For 8 crystals of space group Pnnm, the Debye temperature, density and mean nearest-neighbour distance were calculated with PBEsol using the unnamed code. The results are given below.

```
crystal,elastic Debye temperature (K),density (g/cm³),mean nearest-neighbour distance (Å)
CaI2,141,4.090,3.0883
CaBr2,181,3.469,2.8671
CaCl2,258,2.247,2.7171
InS,229,5.294,2.5171
PtSi2,378,8.828,2.3856
CaF2,393,2.756,2.2422
W2C,469,17.101,2.1035
Rh2B,380,10.212,2.0876
```

W2C shows the highest Debye temperature, 469 K, while CaI2 shows the lowest Debye temperature, 141 K. Across the table, the mean nearest-neighbour distance generally falls as the Debye temperature rises. CaCl2 and InS run against this tendency: CaCl2 has the higher Debye temperature (258 K against 229 K), yet its mean nearest-neighbour distance is larger (2.7171 Å against 2.5171 Å).